Below are the band gap and volume per atom of 8 crystals that contain sodium. These were computed, not measured. We used WC as run in GPAW 26.7.0.

| crystal | band gap (eV) | volume per atom (Å³) |
|---|---|---|
| NaCdCl3 (cubic perovskite) | 1.7 | 26.870 |
| Na2Mg3P2S (P4/mmm) | 0.0 | 18.864 |
| K3NaTe2O6 (P-3) | 3.5 | 18.096 |
| K3NaTeSeO6 (P3) | 3.9 | 17.709 |
| K3NaSe2O6 (P-3) | 4.3 | 17.189 |
| NaBe2Ge2 (P4/nmm) | 0.0 | 15.427 |
| NaN3 (C2/m) | 4.0 | 14.578 |
| NaNbO3 (cubic perovskite) | 1.6 | 12.209 |

Knowing the volume per atom did not help to predict the band gap here. The two were not clearly related. The volume per atom ranged from 12.209 Å³ for NaNbO3 to 26.870 Å³ for NaCdCl3.